I've put the formation energy, elastic constant C44 and Debye temperature of 16 crystals that contain copper into the table below. The figures come from SevenNet-l3i5 calculations run in SevenNet.

| crystal | structure | formation energy (eV/atom) | C44 (GPa) | elastic Debye temperature (K) |
|---|---|---|---|---|
| Cu3Si4O12 | Im-3 | -1.705 | 147 | 846.64 |
| Co3Ni3Cu2 | P4mm | 0.029 | 123 | 449.00 |
| AlNi2Cu | P4/mmm | -0.407 | 91 | 408.20 |
| Co5CuRu | P-6m2 | 0.063 | 68 | 407.20 |
| BaCu3Ru4O12 | Im-3 | -1.008 | 58 | 469.74 |
| CoCu2Ag | R3m | 0.211 | 32 | 302.95 |
| Al2CuSe4 | spinel | -0.648 | 31 | 251.28 |
| Sr2Cu2SeSF2 | P4mm | -2.071 | 28 | 286.17 |
| Lu4Zn2CuIr | R-3m | -0.517 | 23 | 184.75 |
| ScInCu2O4 | P-3m1 | -1.756 | 20 | 373.29 |
| Ce2CuO4 | I4/mmm | -2.686 | 19 | 341.11 |
| Cu6SnSb | P4/mmm | 0.052 | 14 | 202.99 |
| Cs2CuPBr6 | P4/mmm | -0.949 | 12 | 185.48 |
| CuO | P4_2/mmc | -0.589 | 11 | 293.60 |
| TaCuAg2Te4 | P-42m | -0.268 | 10 | 120.31 |
| KCuCl2 | P4/mmm | -0.913 | 9 | 232.50 |

The Debye temperature ranges from 120.31 K for TaCuAg2Te4 up to 846.64 K for Cu3Si4O12. On the whole, crystals with a higher Debye temperature also have a higher elastic constant C44, though not without exceptions. There are exceptions, such as CuO compared with Lu4Zn2CuIr. The Debye temperature is higher for CuO, at 293.60 K rather than 184.75 K, and yet the elastic constant C44 is lower, at 11 GPa rather than 23 GPa. The same happens with Ce2CuO4 and Al2CuSe4. Ce2CuO4 has the higher Debye temperature, at 341.11 K compared with 251.28 K, and yet its elastic constant C44 is lower, at 19 GPa compared with 31 GPa for Al2CuSe4. The 5 crystals that contain oxygen have a mean Debye temperature of 464.88 K, compared with 275.53 K for the rest.